Calculations with PBE+rVV10L, run in VASP, provide the volume per atom and density of the 14 crystals of space group P3m1 in the table below. The formula alone fixes the mean atomic mass, so this column does not depend on the calculations.

```
crystal   volume per atom (Å³)  mean atomic mass (u)  density (g/cm³)
Ti2AlAg                 16.853                 57.65              5.7
Mo2SeS3                 18.794                 61.18              5.4
TiTeO                   18.906                 63.82              5.6
PtSnS4                  21.664                 73.67              5.6
WTeS                    21.759                114.50              8.7
Mo2TeSe3                21.872                 92.74              7.0
W2TeSe3                 21.950                122.03              9.2
WTeSe                   23.077                130.14              9.4
PtSnSe4                 24.393                104.95              7.1
Nb2Te3Se                25.790                107.93              6.9
HfTeS                   26.400                112.72              7.1
PtSnTe4                 28.584                137.36              8.0
Cd2TeSe                 32.310                107.85              5.5
Hg2TeSe                 33.097                151.94              7.6
```

As a rule, the volume per atom is larger where the mean atomic mass is higher. WTeSe runs against this tendency: its mean atomic mass is higher than that of Cd2TeSe (130.14 u against 107.85 u), yet its volume per atom is smaller (23.077 Å³ against 32.310 Å³). WTeS and PtSnSe4 also break the tendency: WTeS has the higher mean atomic mass, 114.50 u against 104.95 u, but its volume per atom of 21.759 Å³ is smaller than the 24.393 Å³ of PtSnSe4. Although the mean atomic mass of Nb2Te3Se (107.93 u) almost equals that of Cd2TeSe (107.85 u), their volumes per atom differ clearly: 25.790 Å³ against 32.310 Å³. Of all entries, Hg2TeSe has the largest volume per atom, at 33.097 Å³, and Ti2AlAg the smallest volume per atom, at 16.853 Å³. Crystals that contain tellurium, 10 in this table, reach a mean volume per atom of 25.375 Å³, while the others average 20.426 Å³.